## Crystals of space group P-3m1, calculated bulk modulus and shear modulus

Calculated values of bulk modulus and shear modulus for 11 crystals of space group P-3m1 follow. Method: PBEsol. Program: unnamed code.

```
crystal     bulk modulus (GPa)  shear modulus (GPa)
Ba3TiSn2O9              160.87                101.1
Y3Mg2Sn                  53.77                 28.4
LaMg2Ge2                 57.19                 27.0
Ba3ZrSn2O9              156.07                 95.5
TiNbN2                  315.91                166.4
MgCdTe2                  52.40                 14.0
LaSi2Ge2                 75.28                 32.6
ZrSi2N3                 248.80                165.4
Ba3HfSn2O9              158.23                 98.1
LaScAl2O6               176.06                 69.3
La2Se3                   51.31                 16.3
```

Of these crystals, TiNbN2 has the highest bulk modulus, at 315.91 GPa, and La2Se3 the lowest bulk modulus, at 51.31 GPa. The shear modulus mostly follows the bulk modulus, being higher in crystals whose bulk modulus is higher. The tendency fails for LaScAl2O6 compared with Ba3HfSn2O9: bulk modulus 176.06 GPa against 158.23 GPa, yet shear modulus 69.3 GPa against 98.1 GPa, so its shear modulus is lower despite its higher bulk modulus. The bulk modulus averages 54.45 GPa among the 3 crystals that contain magnesium and 167.82 GPa among the others.

Not all of these crystals need be makeable. Calculations of this kind do not decide that, and some exist only on paper.